## Calculated longitudinal speed of sound and transverse speed of sound of crystals of space group Pm-3m

The table lists the longitudinal speed of sound and transverse speed of sound of 13 crystals of space group Pm-3m, calculated with PET-OMat-S in UPET.

```
crystal,longitudinal speed of sound (km/s),transverse speed of sound (km/s)
Sc4CN3,8.981,5.3
Sc3AlC,8.077,5.1
Al8Fe4Co3Ni,7.367,4.4
Sc3AlSi,6.674,4.0
MgZn3O4,6.561,3.5
Ti8Mn4Be3Os,6.151,3.2
Sc3AlGe,6.011,3.5
Ho3YN4,5.945,3.7
Sc4As3P,5.889,3.4
CdCu3O4,5.165,1.8
Ba4Se3S,3.748,2.2
GaCd3C,3.152,1.2
Na4Li8HgPb3,2.886,1.7
```

The highest transverse speed of sound in the table is found for Sc4CN3 (5.3 km/s), the lowest for GaCd3C (1.2 km/s). The longitudinal speed of sound and the transverse speed of sound tend to rise together, with a higher longitudinal speed of sound usually accompanied by a higher transverse speed of sound. An exception is seen for Ti8Mn4Be3Os and Ho3YN4: Ti8Mn4Be3Os has the higher longitudinal speed of sound of the two (6.151 km/s against 5.945 km/s), yet its transverse speed of sound is lower (3.2 km/s against 3.7 km/s). If the table is divided, the 5 crystals that contain scandium give a mean transverse speed of sound of 4.3 km/s, and the others give 2.7 km/s.